Calculated volume per atom and band gap for crystals of three elements

For 13 crystals of three elements, PBE+D3 calculations in VASP yield the volume per atom and band gap shown in the table. Unlike the other columns, the mean atomic mass follows from the formula rather than from the calculations.

| crystal | structure | volume per atom (Å³) | mean atomic mass (u) | band gap (eV) |
|---|---|---|---|---|
| Ga3SbAs2 | I-4m2 | 25.218 | 80 | 0.000 |
| GaBP2 | P3m1 | 15.743 | 36 | 0.321 |
| InAlSb2 | R3m | 32.491 | 96 | 0.324 |
| GaIn2N3 | P-3m1 | 11.711 | 57 | 0.344 |
| CdSnP2 | I-42d | 25.471 | 73 | 0.394 |
| AlBP2 | P3m1 | 15.870 | 25 | 0.418 |
| Sr2HgP2 | Ibam | 27.123 | 88 | 0.447 |
| AlInAs2 | R3m | 25.854 | 73 | 0.478 |
| NaInSe2 | R-3m | 23.946 | 74 | 1.043 |
| GaAl3As4 | P-43m | 23.169 | 56 | 1.077 |
| MgSiN2 | R3m | 10.858 | 20 | 1.558 |
| AlInO3 | R3c | 10.394 | 38 | 2.364 |
| Mg3ZnO4 | Cmmm | 9.486 | 25 | 3.352 |

The mean atomic mass and the volume per atom mostly increase together across the table. The trend fails for AlInO3 against AlBP2: AlInO3 leads in mean atomic mass (38 u against 25 u), but its volume per atom is smaller (10.394 Å³ against 15.870 Å³). The tendency also fails for Ga3SbAs2 relative to AlInAs2. The mean atomic mass of Ga3SbAs2 is higher, at 80 u against 73 u, but its volume per atom is smaller, at 25.218 Å³ against 25.854 Å³.